Crystals that contain oxygen: Young's modulus and bulk modulus

Here we collect the Young's modulus and bulk modulus of 19 crystals that contain oxygen. Every value was calculated with SevenNet-l3i5, using SevenNet. A calculation of this kind cannot tell us whether a crystal can be made, and some of the crystals listed here exist only on paper.

| crystal | Young's modulus (GPa) | bulk modulus (GPa) |
|---|---|---|
| SiTeO4 (Cmmm) | 246.46 | 234.45 |
| CaTaO3 (cubic perovskite) | 144.60 | 197.41 |
| Zr2HfSnO8 (P-1) | 223.32 | 196.32 |
| Sc4AlGa3O12 (R3) | 208.94 | 185.04 |
| NbAlPb2O6 (P4/mmm) | 229.98 | 165.22 |
| AlIn3O6 (R3) | 187.68 | 164.28 |
| GeO2 (C2/m) | 157.19 | 162.01 |
| SrAl2PbO6 (P4/mmm) | 152.41 | 160.71 |
| Ba3Zr2Nb2O12 (R-3m) | 228.62 | 159.44 |
| AlGaCu2O4 (P2/c) | 165.06 | 157.88 |
| ZrO2 (C2/m) | 117.61 | 155.01 |
| Ba2HfGeO6 (P4/mmm) | 246.66 | 151.51 |
| ScAlCu2O4 (P-3m1) | 136.36 | 147.73 |
| NaLiTi4O8 (F-43m) | 121.86 | 126.68 |
| LuTaO4 (Cmc2_1) | 138.68 | 114.30 |
| CaHf2SnO6 (Amm2) | 133.84 | 110.71 |
| TiAlBi2O6 (R3) | 109.60 | 102.38 |
| Sc3CuO (Pm-3m) | 108.94 | 88.87 |
| NaCuO2 (C2/m) | 73.23 | 64.05 |

No crystal here goes above the Young's modulus of Ba2HfGeO6, which is 246.66 GPa, or below that of NaCuO2, which is 73.23 GPa. As a rule of thumb, the bulk modulus tends to be higher where the Young's modulus is higher. There are exceptions. Not every crystal fits, though. Ba2HfGeO6 has a higher Young's modulus than CaTaO3 (246.66 GPa against 144.60 GPa), yet a lower bulk modulus (151.51 GPa against 197.41 GPa). With Young's modulus values of 246.46 GPa and 246.66 GPa, SiTeO4 and Ba2HfGeO6 are hard to tell apart, but their bulk modulus of 234.45 GPa and 151.51 GPa sets them clearly apart.